A table of shear modulus and elastic constant C33 for crystals that contain platinum

Below you will find 9 crystals that contain platinum, together with their shear modulus and elastic constant C33. These numbers were calculated using SevenNet and SevenNet-l3i5.

| crystal | shear modulus (GPa) | C33 (GPa) |
|---|---|---|
| Co2NiPt12 (I4/m) | 75.74 | 310.1 |
| Zr2CuPt (P4/mmm) | 27.13 | 143.4 |
| Fe8Co7Pt (P4/mmm) | 52.05 | 214.2 |
| Ni9PdPt2 (P4/mmm) | 69.73 | 255.7 |
| Fe7Pd6Pt (P4/mmm) | 49.29 | 272.3 |
| ThPt2Si2 (Fmmm) | 43.43 | 248.3 |
| PtPb2 (P31m) | 8.46 | 26.1 |
| Cu2PtIr (R3m) | 71.15 | 330.8 |
| Al3NiPtRu (P4mm) | 39.74 | 211.0 |

Of the crystals in the table, Cu2PtIr has the highest elastic constant C33, at 330.8 GPa, and PtPb2 has the lowest, at 26.1 GPa. Broadly speaking, where the elastic constant C33 is higher, the shear modulus is higher as well. Not every pair follows this. The shear modulus of Fe7Pd6Pt (49.29 GPa) is lower than that of Fe8Co7Pt (52.05 GPa), even though Fe7Pd6Pt has a higher elastic constant C33, 272.3 GPa against 214.2 GPa.